Table of density of states near the Fermi level and substitution energy for aluminium-doped crystals

This entry covers 11 aluminium-doped crystals. Their density of states near the Fermi level and substitution energy were calculated with PBEsol, using Quantum ESPRESSO.

| crystal | crystal structure | defect | DOS within 0.4 eV of the Fermi level (states/eV per atom) | substitution energy (eV) |
|---|---|---|---|---|
| LaZnPt2 | P6_3/mmc | Al-doped, cell of 24 atoms | 0.472 | -0.686 |
| Ge3C | P-4m2 | Al-doped, cell of 32 atoms | 0.130 | -0.678 |
| Zn2AuPtGe2 | R3m | Al-doped, cell of 24 atoms | 0.377 | -0.589 |
| NiSi2 | fluorite | Al-doped, cell of 24 atoms | 0.248 | -0.576 |
| NiSe | NiAs type | Al-doped, cell of 32 atoms | 0.656 | -0.464 |
| In4Sb3As | P3m1 | Al-doped, cell of 32 atoms | 0.051 | -0.192 |
| VMo4Si2Ge | I4/mcm | Al-doped, cell of 32 atoms | 0.608 | -0.172 |
| Si7C | R3 | Al-doped, cell of 32 atoms | 0.164 | 0.659 |
| Nb5Si3 | I4/mcm | Al-doped, cell of 32 atoms | 0.398 | 1.049 |
| MnCoB4 | Pmm2 | Al-doped, cell of 24 atoms | 0.354 | 1.915 |
| TiNiSi4 | R-3m | Al-doped, cell of 24 atoms | 0.485 | 3.280 |

The density of states near the Fermi level is highest for Al-doped NiSe, with 0.656 states/eV per atom. It is lowest for Al-doped In4Sb3As, with 0.051 states/eV per atom. These data show no clear trend of density of states near the Fermi level with substitution energy. A similar substitution energy does not mean a similar density of states near the Fermi level. Al-doped LaZnPt2 has -0.686 eV and 0.472 states/eV per atom, while Al-doped Ge3C has -0.678 eV and 0.130 states/eV per atom. Only neutral defects are considered. Their energies assume exchange of atoms with the pure elements.